Band gap, density and Fermi velocity of crystals that contain yttrium

For 8 crystals that contain yttrium, the band gap, density and Fermi velocity were calculated with r2SCAN using VASP 6.6.1, and the results are collected in the table below.

\begin{tabular}{lrrrr}
\hline
crystal & structure & band gap (eV) & density (g/cm³) & mean Fermi velocity (×10⁵ m/s) \\
\hline
YPb3 & Cu3Au type & 0.000 & 10.270 & 6.39 \\
Y2Si & R-3m & 0.000 & 3.778 & 2.77 \\
YSn3 & Cu3Au type & 0.000 & 7.143 & 7.65 \\
YInPd & half-Heusler & 0.000 & 7.009 & 2.80 \\
YB2 & P6/mmm & 0.000 & 5.036 & 6.51 \\
YCd & CsCl type & 0.000 & 6.402 & 4.32 \\
LuYZrTa & Pmm2 & 0.000 & 9.020 & 2.62 \\
YNb & CsCl type & 0.000 & 6.393 & 3.67 \\
\hline
\end{tabular}

The density and the Fermi velocity do not appear to be related in any consistent way here. The highest density in the table belongs to YPb3 (10.270 g/cm³). The lowest density belongs to Y2Si (3.778 g/cm³).